**Computed ionisation energy, electron affinity and minimum direct gap for films that contain phosphorus**

We used SIESTA 5.4.2 with LDA to calculate the ionisation energy, electron affinity and minimum direct gap of 8 films that contain phosphorus. The table shows the values. All structures were first relaxed with PBE.

| crystal | crystal structure | film | ionisation energy (eV) | electron affinity (eV) | minimum direct gap (eV) |
|---|---|---|---|---|---|
| AlGaInP3(11-20) | P3m1 | 6.0 Å | 5.6 | 5.000 | 0.65 |
| Al5AsP4(100) | I-4 | 8.8 Å | 5.2 | 4.666 | 0.82 |
| AlGaTlP3(010) | Imm2 | 8.0 Å | 5.3 | 4.203 | 1.08 |
| AlP(11-20) | wurtzite | 11.7 Å | 5.7 | 3.935 | 1.77 |
| Ga5As4P(11-20) | R3m | 4.0 Å | 5.5 | 3.832 | 1.86 |
| In5AsP4(11-20) | R3m | 4.2 Å | 5.5 | 3.711 | 1.90 |
| GaP(0001) | R-3m | 6.4 Å | 5.0 | 3.416 | 1.96 |
| Li3PSe2S2(100) | P-42_1m | 9.2 Å | 5.9 | 3.858 | 2.05 |

- Crystals with a larger electron affinity mostly have a smaller minimum direct gap.
- Li3PSe2S2(100) and In5AsP4(11-20) go against this tendency. The electron affinity of Li3PSe2S2(100) is larger (3.858 eV against 3.711 eV), yet its minimum direct gap is larger (2.05 eV against 1.90 eV).
- The minimum direct gap ranges from 0.65 eV for AlGaInP3(11-20) to 2.05 eV for Li3PSe2S2(100).